## Crystals of space group P2_1/c and their calculated minimum direct gaps

We calculated the minimum direct gaps of 8 crystals of space group P2_1/c using HSEsol as implemented in VASP, and the results are collected in the following table. All calculations were carried out on structures that had been relaxed beforehand using PBE. Unlike the other columns, the mean atomic mass was obtained from the formula rather than from the calculations.

```
crystal	mean atomic mass (u)	minimum direct gap (eV)
GeSnO4	42.6	2.37
ZnGeN2	41.5	2.70
HfO2	70.2	5.55
ZrO2	41.1	5.20
HfGeO4	52.5	4.00
SiGeO4	27.5	4.64
ZrGeO4	38.0	3.97
TiO2	26.6	3.89
```

The data do not reveal a clear dependence of the minimum direct gap on the mean atomic mass. The series TiO2 3.89 eV, ZrO2 5.20 eV, HfO2 5.55 eV shows a minimum direct gap that increases with every step down the group of the changing element.